Computed maximum atomic spin moment, maximum gap near the Fermi level and defect formation energy for point defects in crystals that contain scandium

We calculated the maximum atomic spin moment, maximum gap near the Fermi level and defect formation energy of 12 point defects in crystals that contain scandium with PBEsol in the unnamed code. The table collects the results.

| crystal | crystal structure | defect | max. spin moment of an atom (μB) | max. gap near the Fermi level (eV) | defect formation energy (eV) |
|---|---|---|---|---|---|
| ScFeO3 | R32 | O vacancy (next to 2 Fe), cell of 39 atoms | 3.444 | 0.37 | 4.3 |
| Sc3Al2InN6 | P3m1 | Sc vacancy (site 3 of 3), cell of 47 atoms | 0.202 | 0.65 | 9.1 |
| ScInN2 | Cm | N vacancy (site 3 of 6), cell of 35 atoms | 0.061 | 1.35 | 2.4 |
| ScAlN2 | P3m1 | N interstitial, cell of 37 atoms | 0.187 | 1.45 | 2.5 |
| ScAl2N3 | P6_3mc | Sc interstitial, cell of 49 atoms | 0.184 | 1.61 | 5.4 |
| Sc2TiSiO7 | Cm | Cu interstitial, cell of 34 atoms | 0.278 | 2.18 | 3.3 |
| Y2Sc4O9 | R3 | Sc vacancy (5-fold site), cell of 59 atoms | 0.344 | 3.04 | 11.4 |
| Sc2O3 | Ia-3 | Sc interstitial, cell of 41 atoms | 0.143 | 3.41 | 3.2 |
| Sc2AlInO6 | R3 | In vacancy, cell of 39 atoms | 0.454 | 3.65 | 7.8 |
| Sc3AlO6 | R3 | F interstitial, cell of 41 atoms | 0.138 | 4.08 | 0.6 |
| Sc2AlGaO6 | R3 | Sc vacancy (site 1 of 2), cell of 39 atoms | 0.394 | 4.24 | 12.9 |
| ScAlO3 | R3c | Sc vacancy, cell of 39 atoms | 0.381 | 4.33 | 13.1 |

Of all entries, the Sc vacancy in ScAlO3 has the highest defect formation energy and the F interstitial in Sc3AlO6 the lowest defect formation energy, with 13.1 eV and 0.6 eV. As a tendency, a larger maximum atomic spin moment is found together with a higher defect formation energy. Against this tendency, the Sc vacancy in Y2Sc4O9 has a higher defect formation energy than the O vacancy in ScFeO3 (11.4 eV and 4.3 eV) and still a smaller maximum atomic spin moment (0.344 μB and 3.444 μB). Likewise, the Sc interstitial in ScAl2N3 has a higher defect formation energy than the Cu interstitial in Sc2TiSiO7 (5.4 eV vs. 3.3 eV) but a smaller maximum atomic spin moment (0.184 μB vs. 0.278 μB).